Calculations with r2SCAN in GPAW gave the net spin moment per atom and band gap of 7 crystals that contain zirconium, which are listed in the table. The column of mean atomic mass was derived from the chemical formula alone and was not calculated.

| crystal | net moment per atom (μB) | band gap (eV) | mean atomic mass (u) |
|---|---|---|---|
| ZrFe6Ge6 (P6/mmm) | 1.1 | 0.0 | 66.3 |
| ZrTiFe2Pb2Bi2O12 (C2) | 0.5 | 1.6 | 63.8 |
| ZrCr2MoN4 (P3m1) | 0.7 | 0.0 | 43.4 |
| ZrMnO3 (R3c) | 0.0 | 2.8 | 38.8 |
| ZrMnO3 (R-3) | 0.0 | 2.8 | 38.8 |
| ZrCrO3 (Pnma) | 0.8 | 0.6 | 38.2 |
| ZrTi2VO8 (Cm) | 0.1 | 0.9 | 30.5 |

Where the band gap was larger, the net spin moment per atom was mostly smaller. An example that did not follow was ZrTiFe2Pb2Bi2O12 against ZrTi2VO8. The band gap was 1.6 eV for ZrTiFe2Pb2Bi2O12 and 0.9 eV for ZrTi2VO8, yet the net spin moment per atom of ZrTiFe2Pb2Bi2O12 (0.5 μB) was larger than that of ZrTi2VO8 (0.1 μB).